What follows is a table of 15 crystals that contain manganese. The maximum atomic spin moment, density of states near the Fermi level and degree of spin polarisation near the Fermi level in it were calculated at the RPBE level with GPAW 26.7.0. Before these calculations, the structures had been relaxed with a different method, PBEsol.

| crystal | structure | max. spin moment of an atom (μB) | DOS within 0.2 eV of the Fermi level (states/eV per atom) | degree of spin polarisation (%) |
|---|---|---|---|---|
| Mn3Rh3Sn2 | P4mm | 2.95 | 0.980 | 2 |
| MnCu2SnTe4 | I-42m | 3.88 | 0.260 | 1 |
| BaYMn2O5 | P4/mmm | 3.53 | 0.264 | 16 |
| MnCu2SnS4 | I-42m | 3.96 | 0.130 | 19 |
| MnNiSeS | Pmc2_1 | 3.37 | 0.398 | 85 |
| Ti2MnFeO6 | R3 | 4.22 | 0.392 | 78 |
| Sr2TiMnTe6 | P-3m1 | 3.09 | 0.571 | 15 |
| MnCu2SnSe4 | I-42m | 3.97 | 0.187 | 10 |
| Cs2MnAgF6 | Fm-3m | 3.69 | 0.248 | 100 |
| MnCoNiPd | Pmm2 | 3.30 | 0.756 | 42 |
| MnCoS | half-Heusler | 3.29 | 0.650 | 100 |
| Mn3SnC | Pm-3m | 1.04 | 0.722 | 39 |
| MnRu2Si | Heusler | 2.82 | 0.575 | 96 |
| Mn3Fe3Sn2 | P4mm | 2.23 | 0.639 | 13 |
| MnSe | NiAs type | 3.61 | 0.713 | 3 |

There is a general tendency for the density of states near the Fermi level to be lower when the maximum atomic spin moment is larger, but it is a tendency, not a strict rule. For MnCoNiPd and MnRu2Si, the maximum atomic spin moment is 3.30 μB and 2.82 μB, and the density of states near the Fermi level is 0.756 states/eV per atom and 0.575 states/eV per atom. Here the crystal with the larger maximum atomic spin moment has the higher density of states near the Fermi level, against the tendency.

Take MnCu2SnS4 0.130 states/eV per atom, MnCu2SnSe4 0.187 states/eV per atom, MnCu2SnTe4 0.260 states/eV per atom. Only one element changes, moving down the periodic table, and the density of states near the Fermi level goes up at each step. The 3 crystals that contain copper have a mean density of states near the Fermi level of 0.192 states/eV per atom, and the rest have a mean of 0.576 states/eV per atom. In this set, Mn3Rh3Sn2 has the highest density of states near the Fermi level, 0.980 states/eV per atom, and MnCu2SnS4 the lowest, 0.130 states/eV per atom.

Whether every one of these crystals can be made is a separate question that these calculations do not answer. Some exist only on paper.